Below are calculated values of the work function, density of states near the Fermi level and mean nearest-neighbour distance for 10 single layers. The method throughout was PBE, run in VASP.

```
crystal	work function (eV)	DOS within 0.2 eV of the Fermi level (states/eV per atom)	mean nearest-neighbour distance (Å)
HfTeO2	3.8	0.206	2.1328
ReSnS4	5.5	0.169	2.4355
TaNbWS6	5.8	0.331	2.4498
NbFeSe4	4.8	0.280	2.4546
TaFeSe4	4.7	0.287	2.4575
HfMoS4	6.2	0.525	2.4582
ZrWS4	6.0	0.589	2.4595
VSe2	5.0	0.483	2.4947
CdCuBr4	6.4	0.575	2.6006
ZrHfBi2Br2	4.2	0.522	2.8466
```

On the whole, crystals with a higher density of states near the Fermi level also have a larger mean nearest-neighbour distance. The tendency is not without exceptions. ZrWS4 goes against this: its density of states near the Fermi level is higher than that of ZrHfBi2Br2 (0.589 states/eV per atom against 0.522 states/eV per atom), yet its mean nearest-neighbour distance is smaller (2.4595 Å against 2.8466 Å). The highest density of states near the Fermi level in the table belongs to ZrWS4 (0.589 states/eV per atom), and the lowest to ReSnS4 (0.169 states/eV per atom).